Using PET-MAD-S 1.6 in UPET 0.3.1, the Poisson's ratio, formation energy, elastic constant C44 and elastic constant C33 were calculated for 9 crystals of space group I-4m2 that contain selenium, and the results are tabulated below.

<table>
<tr><th>crystal</th><th>Poisson's ratio</th><th>formation energy (eV/atom)</th><th>C44 (GPa)</th><th>C33 (GPa)</th></tr>
<tr><td>Hg3SeS2</td><td>0.3868</td><td>-0.233</td><td>20</td><td>59</td></tr>
<tr><td>MgHg4Te3Se2</td><td>0.3579</td><td>-0.456</td><td>20</td><td>50</td></tr>
<tr><td>Cd4HgSe5</td><td>0.3613</td><td>-0.662</td><td>21</td><td>58</td></tr>
<tr><td>Zn3Te2Se</td><td>0.2763</td><td>-0.670</td><td>36</td><td>73</td></tr>
<tr><td>Cd5TeSe4</td><td>0.3453</td><td>-0.719</td><td>22</td><td>56</td></tr>
<tr><td>ScBSe3</td><td>0.2682</td><td>-0.806</td><td>27</td><td>148</td></tr>
<tr><td>MgZn4Te3Se2</td><td>0.2930</td><td>-0.810</td><td>32</td><td>68</td></tr>
<tr><td>Zn5TeSe2S2</td><td>0.2899</td><td>-0.849</td><td>41</td><td>85</td></tr>
<tr><td>Zn3Be2SeS4</td><td>0.2675</td><td>-1.038</td><td>58</td><td>120</td></tr>
</table>

Values of formation energy range from -1.038 eV/atom for Zn3Be2SeS4 to -0.233 eV/atom for Hg3SeS2. On the whole, the elastic constant C44 falls as the formation energy rises. Zn3Te2Se and ScBSe3 run against this: Zn3Te2Se has the higher formation energy (-0.670 eV/atom against -0.806 eV/atom), yet its elastic constant C44 is higher, 36 GPa against 27 GPa.